### Crystals that contain potassium: band gaps

The table below lists the band gaps of 11 crystals that contain potassium, calculated with PBEsol in ABINIT. The mean atomic mass is not a result of the calculations. It follows directly from the chemical formula.

```
crystal            mean atomic mass (u)  band gap (eV)
KCSN (Pbcm)                       24.29            3.9
KScSn2O6 (P4/mmm)                 41.75            1.5
KLuSn2O6 (P4/mmm)                 54.75            1.4
K2LaScTe4 (C2/m)                  96.56            1.0
K2AuP (Cmcm)                      76.53            0.8
KTcS4 (I4_1/a)                    44.06            0.4
K2LiMnF6 (Fm-3m)                  25.41            0.0
KCeIrO4 (I4mm)                    62.20            0.0
K2PdCl4 (I4/mmm)                  46.63            0.0
K2PdF4 (I4/mmm)                   37.23            0.0
KGaSeO (Pmm2)                     50.95            0.0
```

The mean atomic mass and the band gap do not appear to be related in any clear way for these crystals.